## Calculated mean nearest-neighbour distance and surface energy for films that contain iron

Here 9 films that contain iron appear with their mean nearest-neighbour distance and surface energy, each computed with PET-OMat-S using UPET 0.3.1.

| crystal | crystal structure | film | mean nearest-neighbour distance (Å) | surface energy (J/m²) |
|---|---|---|---|---|
| FeB(001) | Pnma | 7.9 Å | 1.921 | 2.84 |
| Fe4Ni(100) | C2/m | 5.7 Å | 2.384 | 2.83 |
| Fe2Ru(100) | Fmmm | 4.3 Å | 2.407 | 2.59 |
| Fe2Co(110) | Cmme | 4.6 Å | 2.385 | 2.57 |
| Fe2Ni9Pt(0001) | P-3m1 | 18.6 Å | 2.493 | 2.20 |
| FeNiB2(010) | Pmn2_1 | 10.2 Å | 1.933 | 2.10 |
| MnFeCoPt(110) | P4mm | 8.0 Å | 2.486 | 1.95 |
| AlFe(110) | CsCl type | 8.1 Å | 2.518 | 1.84 |
| Fe2CoAu(110) | Pmmm | 4.3 Å | 2.453 | 1.48 |

The mean nearest-neighbour distance ranges from 1.921 Å for FeB(001) to 2.518 Å for AlFe(110). A higher surface energy tends to go with a smaller mean nearest-neighbour distance. Fe2Ru(100) and FeNiB2(010) go against this tendency: Fe2Ru(100) has the higher surface energy (2.59 J/m² against 2.10 J/m²), yet its mean nearest-neighbour distance is larger (2.407 Å against 1.933 Å). Fe2Ni9Pt(0001) and Fe2CoAu(110) also break the tendency: Fe2Ni9Pt(0001) has the higher surface energy (2.20 J/m² against 1.48 J/m²), yet its mean nearest-neighbour distance is larger than that of Fe2CoAu(110) (2.493 Å against 2.453 Å). Nearly equal surface energies, 2.84 J/m² for FeB(001) and 2.83 J/m² for Fe4Ni(100), come with mean nearest-neighbour distances that differ clearly, 1.921 Å and 2.384 Å.